### Table of Fermi velocity and density of states near the Fermi level for crystals of space group P6/mmm

This table contains Fermi velocity and density of states near the Fermi level of 6 crystals of space group P6/mmm, computed at the PBE level with Quantum ESPRESSO 7.5. The crystal structures had been relaxed beforehand with PBEsol. The mean atomic mass is derived from the chemical formula rather than from the calculations.

| crystal | mean Fermi velocity (×10⁵ m/s) | DOS within 0.2 eV of the Fermi level (states/eV per atom) | mean atomic mass (u) |
|---|---|---|---|
| FeB2 | 3.348 | 0.65 | 26 |
| SrGa2 | 5.654 | 0.43 | 76 |
| ZrTi2 | 2.529 | 1.07 | 62 |
| CrB2 | 2.592 | 0.87 | 25 |
| LaGa2 | 4.656 | 0.55 | 93 |
| BaSi2 | 5.502 | 0.58 | 64 |

The highest Fermi velocity in the table is found for SrGa2 (5.654 ×10⁵ m/s), the lowest for ZrTi2 (2.529 ×10⁵ m/s). Crystals with a higher density of states near the Fermi level mostly have a lower Fermi velocity. Not all crystals follow this pattern. For BaSi2, the density of states near the Fermi level is 0.58 states/eV per atom and thus higher than the 0.55 states/eV per atom of LaGa2, while the Fermi velocity of BaSi2 (5.502 ×10⁵ m/s) is higher than that of LaGa2 (4.656 ×10⁵ m/s).